Calculated volume per atom, band gap, density and minimum optical phonon frequency for crystals of space group P6_3mc

The table below lists the volume per atom, band gap, density and minimum optical phonon frequency of 10 crystals of space group P6_3mc, calculated with PBE in CP2K.

```
crystal  volume per atom (Å³)  band gap (eV)  density (g/cm³)  min. optical phonon at Γ (cm⁻¹)
Ge3Sn                    27.3            0.0              5.1                             37.9
WC                       12.7            0.0             12.8                             31.5
VGaC2                    12.2            0.4              4.9                            114.2
VInC2                    14.2            0.5              5.5                             55.4
Cd2SeS                   28.1            0.6              5.0                             24.0
TaInC2                   15.7            0.7              8.5                             47.2
ZnS                      20.3            2.0              4.0                             31.6
SnSiO4                   22.9            2.6              2.6                           -145.7
TiSiO4                   21.0            3.9              1.8                            -39.0
LiCSN                    21.4            4.4              1.3                             30.6
```

Crystals with a higher density mostly had a smaller band gap, though not in every case. An exception to this was found in TaInC2 compared with VGaC2: 8.5 g/cm³ against 4.9 g/cm³ for the density, which is higher for TaInC2, but 0.7 eV against 0.4 eV for the band gap, which is larger for TaInC2. We recorded imaginary phonon frequencies as negative numbers in the table. Any such value indicated that the structure was not stable as it stood.